# The density and volume per atom of crystals that contain germanium

For 8 crystals that contain germanium, the density and volume per atom were calculated with PET-MAD-S 1.6 using UPET, and the results are collected in the following table. Unlike the other columns, the mean atomic mass is not calculated but follows directly from the formula.

| crystal | mean atomic mass (u) | density (g/cm³) | volume per atom (Å³) |
|---|---|---|---|
| Cd2Ge2As3P (C2) | 78.23 | 5.297 | 24.524 |
| ScAuGe (P6_3mc) | 104.85 | 9.325 | 18.672 |
| Ir3Ge7 (Im-3m) | 108.51 | 10.882 | 16.557 |
| TiTaSiGe (Pmn2_1) | 82.38 | 8.568 | 15.966 |
| MoGe (P2_13) | 84.29 | 9.100 | 15.382 |
| MgGePb2N4 (I-4) | 70.92 | 7.711 | 15.272 |
| TlGe2SbN4 (I-4) | 65.93 | 7.459 | 14.677 |
| Ge3N2 (R3m) | 49.18 | 5.835 | 13.996 |

At one end of the range lies Cd2Ge2As3P, with a volume per atom of 24.524 Å³. At the other lies Ge3N2, with 13.996 Å³. On the whole, a larger volume per atom goes with a higher mean atomic mass in this table.

Cd2Ge2As3P and Ir3Ge7 run against this tendency: the volume per atom of Cd2Ge2As3P is larger (24.524 Å³ against 16.557 Å³), yet its mean atomic mass is lower (78.23 u against 108.51 u). Taken on their own, the 3 crystals that contain nitrogen give a mean volume per atom of 14.648 Å³, against 18.220 Å³ for the rest.

These calculations leave open whether each crystal can be made. Several may exist only on paper.